Calculated band gaps for crystals that contain sulfur

The band gaps given here for 10 crystals that contain sulfur were obtained by calculation, using vdW-DF-cx as implemented in SIESTA. All crystal structures in this set come from an earlier relaxation with PBEsol. The mean atomic mass depends only on the formula and is listed for reference, not as a calculated result.

```
crystal           band gap (eV)  mean atomic mass (u)
La2SeSO (Pmn2_1)          1.872                  81.0
LiScS2 (R-3m)             1.392                  29.0
Cd2SeS (Cm)               0.952                  84.0
Cd4Se3S (Cm)              0.816                  89.8
RuS2 (Pa-3)               0.537                  55.1
FeS2 (Pa-3)               0.277                  40.0
Ti2GaCuS6 (R3)            0.258                  42.1
Ti2SeS (P-6m2)            0.000                  51.7
CuS2 (Pa-3)               0.000                  42.6
Hg8Se3S5 (P3m1)           0.000                 125.1
```

In this table, the mean atomic mass and the band gap show no clear relation to each other.